Given below: lattice parameter a, density and density of states near the Fermi level of 8 crystals of space group I4/mmm that contain nickel. All values were calculated with SCAN, using VASP.

```
crystal   a (Å)  density (g/cm³)  DOS within 0.2 eV of the Fermi level (states/eV per atom)
CaNi2As2  4.045              6.3                                                       0.46
RbNi2As2  4.004              5.5                                                       0.49
SrNi2As2  4.087              6.6                                                       0.58
TaNiSi2   3.624              9.3                                                       0.69
BaNi2As2  4.080              6.8                                                       0.69
TaAl2Ni   3.857              8.6                                                       0.72
Co2NiCu   3.410              9.3                                                       0.89
TaGa2Ni   3.747             11.0                                                       1.11
```

Crystals with a higher density mostly have a smaller lattice parameter a. An exception: the density of SrNi2As2 is higher than that of RbNi2As2 (6.6 g/cm³ against 5.5 g/cm³), but its lattice parameter a is larger (4.087 Å against 4.004 Å). Down the group, the lattice parameter a has no steady direction: CaNi2As2 4.045 Å, SrNi2As2 4.087 Å, BaNi2As2 4.080 Å.